For 17 crystals that contain boron, the table gives the mean nearest-neighbour distance and density. These values come from calculations with MACE-MPA-0, carried out in MACE 0.3.16. The mean atomic mass in the table is taken from the formula rather than from the calculations.

| crystal | mean nearest-neighbour distance (Å) | density (g/cm³) | mean atomic mass (u) |
|---|---|---|---|
| ScAlB2N4 (P3m1) | 1.6667 | 3.43 | 19 |
| YScB2O6 (R-3) | 1.5540 | 3.73 | 25 |
| Al3BAs4 (P3m1) | 2.3375 | 3.81 | 49 |
| Ga2InBP4 (P3m1) | 2.2655 | 4.03 | 49 |
| K3TaNb2B2O12 (Amm2) | 1.8633 | 4.24 | 35 |
| AlGaBN3 (P3m1) | 1.7384 | 4.41 | 25 |
| In3B3AsP5 (P3m1) | 2.1930 | 4.44 | 51 |
| TiB2 (P6/mmm) | 1.9602 | 4.50 | 23 |
| ScBSb2 (Cm) | 2.3555 | 5.70 | 75 |
| NiB (NiAs type) | 1.9374 | 6.89 | 35 |
| Fe3CoB4 (Pmn2_1) | 1.9567 | 7.23 | 34 |
| Nb3B2 (P4/mbm) | 2.2298 | 7.79 | 60 |
| LaRu3B2 (P6/mmm) | 2.3621 | 9.19 | 77 |
| Pd2B (Pnnm) | 2.1285 | 9.45 | 75 |
| In2W2BC (Amm2) | 2.3526 | 11.33 | 103 |
| LaPt3B (P6/mmm) | 2.4391 | 14.18 | 147 |
| WB (I4_1/amd) | 2.1106 | 15.44 | 97 |

If we compare the mean atomic mass with the mean nearest-neighbour distance, we find that the two rise together for the most part. The tendency does not always hold. For WB the mean atomic mass is 97 u, for Al3BAs4 it is 49 u. The mean nearest-neighbour distance of WB is 2.1106 Å, which is smaller than the 2.3375 Å of Al3BAs4. K3TaNb2B2O12 and TiB2 also fail to follow the pattern. The values 35 u and 23 u give K3TaNb2B2O12 the higher mean atomic mass, but K3TaNb2B2O12 reaches a mean nearest-neighbour distance of 1.8633 Å, which is smaller than the 1.9602 Å of TiB2. The mean nearest-neighbour distance spans from 1.5540 Å for YScB2O6 up to 2.4391 Å for LaPt3B.